# Computed change in volume per atom and distance to the site's neighbours for point defects in crystals that contain phosphorus

Calculations with PBEsol in the unnamed plane-wave code gave the change in volume per atom and distance to the site's neighbours of 9 point defects in crystals that contain phosphorus, which are listed in the table.

| crystal | crystal structure | defect | change in volume (%) | mean distance to neighbours (Å) |
|---|---|---|---|---|
| GaIn2AsP2 | Cm | Pb-doped, cell of 36 atoms | 1.389 | 2.70 |
| InP | rock salt | Sn-doped, cell of 54 atoms | 1.280 | 2.94 |
| MoP | WC type | Ta-doped, cell of 36 atoms | 0.520 | 2.47 |
| KInP2S7 | C2 | Si-doped, cell of 33 atoms | 0.313 | 2.14 |
| Ga2AsP | Cm | Al-doped, +2% biaxial strain in the (010) plane, cell of 32 atoms | 0.043 | 2.43 |
| AlP | zinc blende | B-doped, cell of 54 atoms | -1.848 | 2.07 |
| WP2 | Cmc2_1 | 6.25% C | -2.346 | 1.88 |
| Ga6Sb3As2P | Cm | Si-doped, cell of 24 atoms | -2.777 | 2.40 |
| ZnSnP2 | I-42d | Be-doped, cell of 32 atoms | -3.539 | 2.20 |

A larger distance to the site's neighbours tended to go with a larger change in volume per atom. An exception appeared between Si-doped Ga6Sb3As2P and Si-doped KInP2S7. The distance to the site's neighbours was 2.40 Å for Si-doped Ga6Sb3As2P and 2.14 Å for Si-doped KInP2S7, but the change in volume per atom was -2.777 % and 0.313 %, so the change in volume per atom of Si-doped Ga6Sb3As2P was smaller. Al-doped Ga2AsP and Si-doped Ga6Sb3As2P had nearly the same distance to the site's neighbours (2.43 Å and 2.40 Å) but clearly different changes in volume per atom (0.043 % and -2.777 %).